**A comparison of substitution energy and maximum atomic spin moment for bromine-doped crystals that contain oxygen**

In the following table I have gathered the substitution energy and maximum atomic spin moment of 6 bromine-doped crystals that contain oxygen, which were obtained from PBEsol calculations carried out in VASP.

```
crystal,crystal structure,defect,substitution energy (eV),max. spin moment of an atom (μB)
SiO2,P6_322,"Br-doped, cell of 36 atoms",5.46,0.17
HfNb3O6,R-3,"Br-doped, cell of 40 atoms",4.87,0.26
Li3PO4,Pmn2_1,"Br-doped, cell of 32 atoms",6.20,0.26
LiTaO3,Cmcm,"Br-doped, cell of 30 atoms",3.86,0.30
Sr2CrClO4,Pbcm,"Br-doped, cell of 32 atoms",0.37,0.87
Fe2SeO,Cmmm,"Br-doped, cell of 32 atoms",3.65,2.97
```

In most cases, the crystals with a larger maximum atomic spin moment are the ones whose substitution energy is lower, so the two properties tend to change in opposite directions. Not all crystals fit this pattern, as the case of Br-doped Li3PO4 and Br-doped SiO2 shows: the maximum atomic spin moment of Br-doped Li3PO4 is larger (0.26 μB against 0.17 μB), while its substitution energy is higher (6.20 eV against 5.46 eV). Of all the crystals in the table, Br-doped Fe2SeO has the largest maximum atomic spin moment at 2.97 μB, while Br-doped SiO2 has the smallest maximum atomic spin moment at 0.17 μB.

The defect energies refer to neutral defects, where atoms are exchanged with the pure elements.